Listed here are 10 crystals with the rock-salt structure together with their elastic constant C12 and density of states near the Fermi level, each obtained from a WC calculation in GPAW.

```
crystal  C12 (GPa)  DOS within 0.2 eV of the Fermi level (states/eV per atom)
PdSe          67.5                                                        0.6
LaTe          12.7                                                        0.7
InN          126.2                                                        0.0
ScN          105.9                                                        0.0
TaGe          46.3                                                        0.6
LaS           25.4                                                        0.6
CeS           15.0                                                        2.9
CdO          113.7                                                        0.2
PtSe          80.4                                                        0.5
TaC          130.5                                                        0.3
```

Among these crystals, TaC has the highest elastic constant C12, at 130.5 GPa, and LaTe the lowest, at 12.7 GPa. Crystals with a higher elastic constant C12 mostly have a lower density of states near the Fermi level. For TaC (elastic constant C12 130.5 GPa, density of states near the Fermi level 0.3 states/eV per atom) and ScN (elastic constant C12 105.9 GPa, density of states near the Fermi level 0.0 states/eV per atom), the tendency fails: the higher elastic constant C12 belongs to TaC, yet its density of states near the Fermi level is higher.